**Minimum optical phonon frequency, maximum zone-centre phonon frequency without LO shift, minimum direct gap and mean nearest-neighbour distance for a set of crystals that contain silicon**

For 8 crystals that contain silicon we tabulate the minimum optical phonon frequency, maximum zone-centre phonon frequency without LO shift, minimum direct gap and mean nearest-neighbour distance. These are computed results, obtained with PBE+D3(BJ) using SIESTA.

\begin{tabular}{lrrrr}
\hline
crystal & min. optical phonon at Γ (cm⁻¹) & max. phonon at Γ, no LO shift (cm⁻¹) & minimum direct gap (eV) & mean nearest-neighbour distance (Å) \\
\hline
SiSe2 (P6\_222) & -43 & 475.49 & 0.7 & 2.32 \\
Si3PbC4 (Pmm2) & 134 & 851.38 & 1.1 & 1.94 \\
Si3SnC4 (Pmm2) & 169 & 856.93 & 1.2 & 1.92 \\
SiS2 (P6\_222) & -74 & 579.42 & 1.9 & 2.16 \\
SiSnC2 (P6\_3mc) & 85 & 877.60 & 2.4 & 1.97 \\
ZnSiN2 (R-3m) & 118 & 734.52 & 3.0 & 1.99 \\
KAgSiF6 (F-43m) & -57 & 686.84 & 3.4 & 1.94 \\
Mg2SiO4 (spinel) & 209 & 794.39 & 4.8 & 1.79 \\
\hline
\end{tabular}

The mean nearest-neighbour distance and the minimum optical phonon frequency tend to move in opposite directions: a larger mean nearest-neighbour distance mostly goes with a lower minimum optical phonon frequency. One case running against this is ZnSiN2, whose mean nearest-neighbour distance (1.99 Å) exceeds that of KAgSiF6 (1.94 Å) while its minimum optical phonon frequency (118 cm⁻¹) is higher than that of KAgSiF6 (−57 cm⁻¹).

A word on the signs in the table: any negative frequency should be read as imaginary, which tells us the structure is unstable in this form.